Bulk modulus and mean nearest-neighbour distance for a set of crystals that contain lead

The table lists the bulk modulus and mean nearest-neighbour distance of 17 crystals that contain lead. All values were calculated with SevenNet-l3i5 in SevenNet.

| crystal | structure | bulk modulus (GPa) | mean nearest-neighbour distance (Å) |
|---|---|---|---|
| HfNbPb2O6 | I4/m | 155.36 | 2.19 |
| SrZrHfPbO6 | Pm | 131.13 | 2.16 |
| TaReSi2Pb2 | C2/m | 128.70 | 2.78 |
| BaSn2PbO6 | Amm2 | 122.70 | 2.19 |
| ZrSnPb2O6 | R3m | 114.32 | 2.15 |
| Mg2PbO4 | spinel | 107.84 | 2.11 |
| TiSnPb2O6 | P4mm | 97.58 | 2.07 |
| ZrHfTi2Pb4O12 | I4mm | 89.69 | 2.05 |
| Fe2SnPb3 | Fmm2 | 80.62 | 2.84 |
| LiRePb2O6 | Fm-3m | 77.99 | 2.11 |
| CdPbF4 | P4/mmm | 75.97 | 2.45 |
| Ca3PbO | Pm-3m | 60.80 | 2.64 |
| NbSi2Ge4Pb | Pm | 58.87 | 2.52 |
| HfTi2Pb3O9 | P4mm | 56.71 | 2.04 |
| Ge3Pb | P-4m2 | 49.95 | 2.58 |
| Ba2PbBiS6 | C2/m | 47.73 | 2.75 |
| Cs2HgPbF6 | P4/mmm | 45.87 | 2.54 |

In this set, the mean nearest-neighbour distance does not follow the bulk modulus in any clear way. The mean nearest-neighbour distance ranges from 2.04 Å for HfTi2Pb3O9 to 2.84 Å for Fe2SnPb3. SrZrHfPbO6 and TaReSi2Pb2 match closely in bulk modulus (131.13 GPa, 128.70 GPa). Their mean nearest-neighbour distance values of 2.16 Å and 2.78 Å do not.